## Electron affinity, ionisation energy and minimum direct gap of films with (001) faces

For 10 films with (001) faces, I computed the electron affinity, ionisation energy and minimum direct gap with GPAW at the HSE06@PBE level, and the results are collected in the following table. The geometry of each crystal comes from a prior relaxation with r2SCAN.

```
crystal        crystal structure             film  electron affinity (eV)  ionisation energy (eV)  minimum direct gap (eV)
NaBiF6(001)                Fm-3m            4.3 Å                     6.1                   11.66                     5.59
LuAgSe2(001)          P2_12_12_1           20.1 Å                     4.1                    6.37                     2.24
CsI3(001)                   Pnma           15.7 Å                     3.8                    6.60                     2.80
Pb2TeSe(001)                C2/m           21.8 Å                     3.5                    4.35                     0.87
Li9Bi2Sb(001)               Immm           21.0 Å                     3.1                    4.20                     1.15
Si(001)                  diamond  5.4 Å, H-capped                     3.1                    5.78                     2.75
Sr2PdO3(001)                Immm           19.1 Å                     2.1                    4.03                     2.21
BaWO4(001)                I4_1/a           12.5 Å                     1.7                    8.08                     6.35
MgF2(001)                 rutile            4.5 Å                     1.6                    9.36                     7.85
RbCl(001)              rock salt            6.7 Å                     1.0                    7.00                     5.96
```

The minimum direct gap ranges from 0.87 eV for Pb2TeSe(001) to 7.85 eV for MgF2(001). A larger minimum direct gap usually goes together with a higher ionisation energy in this table. Sr2PdO3(001) does not fit this tendency: its minimum direct gap is larger than that of Pb2TeSe(001) (2.21 eV against 0.87 eV), yet its ionisation energy is lower (4.03 eV against 4.35 eV). BaWO4(001) and NaBiF6(001) also depart from the tendency. Although the minimum direct gap of BaWO4(001) is larger, at 6.35 eV compared with 5.59 eV for NaBiF6(001), its ionisation energy (8.08 eV) is lower than that of NaBiF6(001) (11.66 eV).